# Table of electron affinity, band gap and ionisation energy for films with (100) faces

For 14 films with (100) faces, we calculated the electron affinity, band gap and ionisation energy with HSEsol in the unnamed code, and the results are gathered in the table below. We take the crystal structures as relaxed earlier with PBEsol.

| crystal | crystal structure | film | electron affinity (eV) | band gap (eV) | ionisation energy (eV) |
|---|---|---|---|---|---|
| BaScIO2(100) | Cmcm | 9.1 Å | 3.780 | 1.485 | 5.3 |
| SiGeN2O(100) | P2_1 | 9.6 Å | 3.361 | 4.354 | 7.7 |
| K5Ba2Sb3(100) | I4/mmm | 11.6 Å | 2.009 | 0.653 | 2.7 |
| HgSO4(100) | Pmn2_1 | 9.8 Å | 5.657 | 3.069 | 8.7 |
| Al2GaInN4(100) | I-4 | 9.1 Å | 4.183 | 1.137 | 5.3 |
| MgFeF4(100) | Cmmm | 6.7 Å | 3.514 | 3.587 | 7.1 |
| Sc4InN5(100) | C2/m | 13.8 Å | 3.227 | 0.458 | 3.7 |
| SnSiO4(100) | I-4 | 7.9 Å | 4.949 | 4.787 | 9.7 |
| Ba6Sn3Pb3Se4O14(100) | – | 9 Å, Se at the surface | 6.265 | 0.627 | 6.9 |
| GaIn2Sb2As(100) | Imm2 | 8.8 Å | 3.657 | 1.316 | 5.0 |
| Ga2InAs3(100) | Imm2 | 4.1 Å | 3.437 | 2.181 | 5.6 |
| TiO2(100) | P2_1/c | 4.7 Å | 4.918 | 3.867 | 8.8 |
| Ba2SnPbO6(100) | – | 9 Å, O at the surface | 5.252 | 1.704 | 7.0 |
| Zn5TeSe4(100) | I-4m2 | 8.1 Å | 3.383 | 2.536 | 5.9 |

Crystals with a larger band gap mostly have a higher ionisation energy as well, although this is a tendency rather than a strict rule. An exception appears with BaScIO2(100) and Ba6Sn3Pb3Se4O14(100). The ionisation energy of BaScIO2(100) is lower (5.3 eV, against 6.9 eV for Ba6Sn3Pb3Se4O14(100)), even though BaScIO2(100) has the larger band gap (1.485 eV, against 0.627 eV). Likewise, Zn5TeSe4(100) and Ba2SnPbO6(100) do not follow the tendency. With 2.536 eV, the band gap of Zn5TeSe4(100) is larger than the 1.704 eV of Ba2SnPbO6(100), but its ionisation energy of 5.9 eV is lower than the 7.0 eV found for Ba2SnPbO6(100). The band gap ranges from 0.458 eV for Sc4InN5(100) up to 4.787 eV for SnSiO4(100). If we separate out the 4 crystals that contain barium, their band gap averages 1.117 eV. For the rest, the average is 2.729 eV.